Below are the substitution energy, change in volume per atom and distance to the site's neighbours of 9 bismuth-doped crystals, obtained from MACE-MPA-0 calculations in MACE 0.3.16.

| crystal | crystal structure | defect | substitution energy (eV) | change in volume (%) | mean distance to neighbours (Å) |
|---|---|---|---|---|---|
| PbTiO3 | P4mm | Bi-doped, cell of 30 atoms | 0.652 | 0.374 | 2.2882 |
| Si3Ge5Sn2 | R3m | Bi-doped, cell of 30 atoms | 0.567 | 0.643 | 2.7084 |
| Ge7Sn | Pmm2 | Bi-doped, cell of 32 atoms | 0.605 | 0.775 | 2.7093 |
| MgTe | Cmc2_1 | Bi-doped, +1.5% biaxial strain in the (10-10) plane, cell of 32 atoms | 1.905 | 0.931 | 2.8172 |
| Lu2CdS4 | spinel | Bi-doped, cell of 28 atoms | 1.477 | 0.991 | 2.6927 |
| RuTe2 | Pa-3 | Bi-doped, cell of 24 atoms | 0.952 | 1.188 | 2.7958 |
| Sc2S3 | Fddd | Bi-doped, cell of 40 atoms | 3.408 | 1.772 | 2.9533 |
| Si7Ge | Amm2 | Bi-doped, cell of 32 atoms | 1.317 | 1.774 | 2.6435 |
| VSiC2 | P3m1 | Bi-doped, cell of 48 atoms | 3.389 | 2.370 | 2.2727 |

Ordered by substitution energy, the crystals fall roughly into the same order of change in volume per atom. Bi-doped MgTe is an exception: its substitution energy is higher than that of Bi-doped RuTe2 (1.905 eV against 0.952 eV), yet its change in volume per atom is smaller (0.931 % against 1.188 %). The lowest substitution energy, 0.567 eV, belongs to Bi-doped Si3Ge5Sn2, and the highest, 3.408 eV, to Bi-doped Sc2S3. Averaged over the 3 crystals that contain germanium, the substitution energy is 0.830 eV, against 1.964 eV for the rest.